The data set covers 11 films with (0001) faces. For each of them the table gives the density of states near the Fermi level and work function, calculated with r2SCAN+rVV10 in VASP 6.6.1. The structures used here had already been relaxed with PBEsol.

| crystal | crystal structure | film | DOS within 0.2 eV of the Fermi level (states/eV per atom) | work function (eV) |
|---|---|---|---|---|
| BaPb3(0001) | – | 14 Å, Pb at the surface | 0.42 | 3.193 |
| Ba5Pb9Sb6(0001) | – | 14 Å, Sb at the surface | 0.58 | 3.451 |
| La2Al3Au3(0001) | – | 9 Å, Au at the surface | 0.61 | 3.666 |
| Ni3S2(0001) | R32 | 14.0 Å | 0.66 | 5.396 |
| NbSi2(0001) | P6_222 | 10.9 Å | 0.70 | 4.132 |
| TaSi2(0001) | P6_422 | 6.6 Å | 0.76 | 4.265 |
| TaGe2(0001) | P6_222 | 9.0 Å | 0.78 | 4.429 |
| NbGe2(0001) | P6_222 | 9.0 Å | 0.79 | 4.293 |
| Nb3Te4(0001) | P6_3/m | 9.0 Å | 0.89 | 4.496 |
| Ti3In(0001) | – | 7 Å, In at the surface | 2.04 | 4.308 |
| Pd(0001) | P6_3/mmc | 11.3 Å | 2.06 | 5.338 |

I see a tendency for crystals with a higher density of states near the Fermi level to have a larger work function too, with some exceptions. NbGe2(0001) has a higher density of states near the Fermi level than Ni3S2(0001) (0.79 states/eV per atom against 0.66 states/eV per atom), yet its work function is smaller (4.293 eV against 5.396 eV). I find the highest density of states near the Fermi level for Pd(0001) (2.06 states/eV per atom) and the lowest density of states near the Fermi level for BaPb3(0001) (0.42 states/eV per atom).